**Calculated band gap and effective hole mass in crystals of three elements**

Calculated band gap and effective hole mass are given here for 6 crystals of three elements. The method is LDA, and the program is SIESTA. These calculations start from structures relaxed with PBE+D3(BJ). The column of mean atomic mass needs no calculation. The formula fixes it. Band gaps calculated with LDA are usually smaller than measured ones.

| crystal | structure | band gap (eV) | mean atomic mass (u) | hole mass (mₑ) |
|---|---|---|---|---|
| Mo4Se7S | P3m1 | 0.6 | 80.72 | 1.042 |
| AgSbO2 | P4mm | 0.4 | 65.41 | 0.624 |
| Hf4SeS7 | P3m1 | 0.6 | 84.78 | 0.614 |
| Sn4SeS7 | P3m1 | 0.7 | 64.85 | 0.564 |
| MgSnO2 | Imma | 1.5 | 43.75 | 0.498 |
| WMoO4 | Cm | 0.8 | 57.30 | 0.455 |

The band gap is largest for MgSnO2 (1.5 eV). It is smallest for AgSbO2 (0.4 eV). The table shows a tendency. As the band gap grows, the effective hole mass mostly falls. The tendency fails for Mo4Se7S and AgSbO2. The band gap is 0.6 eV for Mo4Se7S and 0.4 eV for AgSbO2. The effective hole mass is 1.042 mₑ for Mo4Se7S and 0.624 mₑ for AgSbO2, so that of Mo4Se7S is larger.